## Crystals that contain gallium: calculated bulk modulus, minimum direct gap and Young's modulus

The bulk modulus, minimum direct gap and Young's modulus of 11 crystals that contain gallium were calculated with PBEsol, using the unnamed code, and are collected in the table.

```
crystal          bulk modulus (GPa)  minimum direct gap (eV)  Young's modulus (GPa)
Al5GaN6 (P31m)                  199                      3.7                  293.0
Ga2In3P5 (Imm2)                  73                      0.9                   98.8
LiGaO2 (Pna2_1)                  90                      3.3                  119.5
Ga5As4P (Imm2)                   72                      0.7                  112.0
GaInN2 (Cm)                     157                      0.5                  191.3
AlGa5N6 (P3m1)                  191                      2.1                  274.3
Al2GaIn3N6 (Cm)                 159                      0.6                  189.8
Y2GaInO6 (R3)                   163                      3.6                  158.5
GaP (R-3m)                       78                      1.1                  128.5
AgGaS2 (P3m1)                    85                      1.1                   69.6
AlGaP2O8 (C2)                    14                      4.9                   47.1
```

Al5GaN6 has the highest Young's modulus in the table (293.0 GPa), and AlGaP2O8 the lowest Young's modulus (47.1 GPa). Across the table, Young's modulus and bulk modulus tend to increase together: crystals with a higher Young's modulus mostly have a higher bulk modulus. Ga5As4P and AgGaS2 run counter to this trend. The Young's modulus is 112.0 GPa for Ga5As4P and 69.6 GPa for AgGaS2, whereas the bulk modulus is 72 GPa and 85 GPa, so that the bulk modulus of Ga5As4P is lower despite its higher Young's modulus. Separating the 4 crystals that contain nitrogen from the others gives mean Young's modulus values of 237.1 GPa and 104.9 GPa, respectively.